Each row of the table is one of 7 films with (11-20) faces that contain sulfur. The electron affinity, ionisation energy and surface energy are given for each. The calculations used PBEsol and were run in VASP.

```
crystal            crystal structure   film  electron affinity (eV)  ionisation energy (eV)  surface energy (J/m²)
Hg2TeS(11-20)                    R3m  8.8 Å                   4.493                    5.17                   0.12
CdSiCS(11-20)                   P3m1  8.3 Å                   4.040                    4.67                   0.51
Be4CdSe2S3(11-20)                R3m  5.4 Å                   3.898                    6.21                   0.49
Cd2TeS(11-20)                   P3m1  6.5 Å                   3.873                    5.65                   0.26
MgCdSeS(11-20)                  P3m1  6.3 Å                   3.747                    6.15                   0.45
MgZn2CdS4(11-20)                P3m1  9.8 Å                   3.709                    5.99                   0.45
Pb5TeSe2S2(11-20)               R-3m  8.6 Å                   3.643                    4.72                   0.34
```

Look at the electron affinity and ionisation energy columns side by side. No clear trend appears in this set.